**Calculated defect formation energy and density of states near the Fermi level of point defects in crystals that contain antimony**

The defect formation energy and density of states near the Fermi level listed here for 9 point defects in crystals that contain antimony are calculated values (PBEsol, GPAW).

```
crystal     crystal structure                                      defect  defect formation energy (eV)  DOS within 0.4 eV of the Fermi level (states/eV per atom)
MnNiSb           half-Heusler                Sb vacancy, cell of 23 atoms                          4.24                                                      0.419
SrCu2Sb2               P4/nmm  Sb vacancy (5-fold site), cell of 29 atoms                          2.71                                                      0.288
Hf2GaSb3                P-4m2  Sb vacancy (8-fold site), cell of 23 atoms                          2.41                                                      0.441
Ga2InSbAs2               P3m1         Sb-on-In antisite, cell of 24 atoms                          1.79                                                      0.171
Ga2SbAs                   R3m            H interstitial, cell of 33 atoms                          1.35                                                      0.107
BaCd2Sb2                P-3m1           Cd interstitial, cell of 31 atoms                          0.97                                                      0.127
BeAuSb                 Cmc2_1                Au vacancy, cell of 23 atoms                          0.13                                                      0.150
GaIn2Sb3                 P3m1         In-on-Ga antisite, cell of 24 atoms                         -0.01                                                      0.048
SrZn2Sb2                P-3m1         Sr-on-Zn antisite, cell of 30 atoms                         -0.23                                                      0.060
```

The defect formation energy ranges from -0.23 eV for the Sr-on-Zn antisite in SrZn2Sb2 to 4.24 eV for the Sb vacancy in MnNiSb. A higher density of states near the Fermi level generally goes with a higher defect formation energy here, though not in every case. An exception: the Au vacancy in BeAuSb has a higher density of states near the Fermi level than the H interstitial in Ga2SbAs (0.150 states/eV per atom against 0.107 states/eV per atom), yet its defect formation energy is lower (0.13 eV against 1.35 eV). Only neutral defects are considered, and the atoms removed or added are exchanged with the pure elements.